Bulk modulus and shear modulus in a set of crystals that contain palladium

For 12 crystals that contain palladium, the bulk modulus and shear modulus were calculated with MACE-MPA-0, using MACE, and the results are collected in the following table.

| crystal | structure | bulk modulus (GPa) | shear modulus (GPa) |
|---|---|---|---|
| HfTiZnPd | P4mm | 106 | 26.2 |
| ZrPd3Si2Ge2 | Pm | 104 | 28.5 |
| AgPd2Sn | P4/mmm | 106 | 34.8 |
| Co2PdSi6 | Immm | 164 | 39.4 |
| PdPtSi | half-Heusler | 165 | 48.8 |
| PdPt7Si4Ge4 | Cm | 163 | 53.6 |
| Ni2PdSi3 | P4mm | 155 | 55.2 |
| FeCoPd2 | I-4m2 | 175 | 58.2 |
| ScPdSi | P-62m | 122 | 66.3 |
| FePd6Pt | P4/mmm | 176 | 67.0 |
| Fe3CoNi5Pd3 | Pmm2 | 185 | 88.0 |
| FeCoPdPt | Pmmm | 197 | 93.0 |

The highest bulk modulus is found for FeCoPdPt and the lowest for ZrPd3Si2Ge2. On the whole, the crystals with the higher shear modulus are also those with the higher bulk modulus. Compare ScPdSi with PdPtSi. The shear modulus is higher for ScPdSi (66.3 GPa, against 48.8 GPa), while the bulk modulus of ScPdSi is lower (122 GPa, against 165 GPa). ScPdSi (shear modulus 66.3 GPa, bulk modulus 122 GPa) and FePd6Pt (shear modulus 67.0 GPa, bulk modulus 176 GPa) agree closely in the first property and differ clearly in the second. Separating the 4 crystals that contain iron from the others gives mean bulk moduli of 183 GPa and 136 GPa, respectively.